### Computed mean nearest-neighbour distance and electronic permittivity for crystals that contain strontium

Using PBE in VASP 6.6.1, we calculated the mean nearest-neighbour distance and electronic permittivity of 11 crystals that contain strontium, and the results are listed below.

| crystal | structure | mean nearest-neighbour distance (Å) | electronic relative permittivity |
|---|---|---|---|
| SrHCl | P4/nmm | 2.7009 | 3.51 |
| BaSrO2 | R-3m | 2.6785 | 4.08 |
| CsSrF3 | cubic perovskite | 2.6157 | 2.20 |
| SrSnO3 | Cmcm | 2.1971 | 4.36 |
| SrHfO3 | I4/mcm | 2.1945 | 4.37 |
| BaSrZrTiO6 | F-43m | 2.1795 | 5.48 |
| SrCaSn2O6 | I-42m | 2.1701 | 4.45 |
| BaSr2Ti3O9 | P-3m1 | 2.1447 | 6.48 |
| Sr2AlSbO6 | Fm-3m | 2.1087 | 4.00 |
| SrCaTi2O6 | I4mm | 2.0201 | 5.57 |
| SrTi2SnO6 | P4mm | 1.9930 | 5.84 |

For mean nearest-neighbour distance, the extremes are SrHCl (2.7009 Å), with the largest value, and SrTi2SnO6 (1.9930 Å), with the smallest value. There is a general tendency for the mean nearest-neighbour distance to be smaller in crystals whose electronic permittivity is higher. Exceptions exist. Take SrHfO3: its electronic permittivity, 4.37, is higher than that of Sr2AlSbO6, 4.00. Yet its mean nearest-neighbour distance, 2.1945 Å, is larger than that of Sr2AlSbO6, 2.1087 Å.